We calculated change in volume per atom and distance to the site's neighbours for 10 point defects in crystals that contain gold. The method was r2SCAN and the program was the unnamed code. The results are collected in the table below.

| crystal | crystal structure | defect | change in volume (%) | mean distance to neighbours (Å) |
|---|---|---|---|---|
| CsAuO | I4/mmm | 25% F | 3.52 | 2.7546 |
| CsAuBr3 | I4/mmm | Se-doped, cell of 30 atoms | 0.40 | 2.3537 |
| TiAu | P4/nmm | 12.5% Ag | −0.05 | 2.9906 |
| AuSn | NiAs type | 4.17% Ag | −0.31 | 2.8734 |
| Ag2Au7 | P-31m | Zn-doped, cell of 27 atoms | −0.48 | 2.8645 |
| NbAu2 | P6/mmm | 5.56% Pt | −0.49 | 2.8468 |
| RbAu | CsCl type | 6.25% Ba | −0.68 | 3.3391 |
| Cu3Au | Cu3Au type | Pd-doped, cell of 32 atoms | −0.77 | 2.6131 |
| InAuGe2N4 | I-4 | Zn-doped, cell of 32 atoms | −0.89 | 2.1418 |
| AuSbTe | C2/c | S-doped, cell of 36 atoms | −0.97 | 3.1298 |

Knowing the distance to the site's neighbours of a crystal here tells us little about its change in volume per atom. The two are not clearly related. RbAu with 6.25% Ba has the largest distance to the site's neighbours in the table, 3.3391 Å. At the other end, Zn-doped InAuGe2N4 has the smallest distance to the site's neighbours, 2.1418 Å.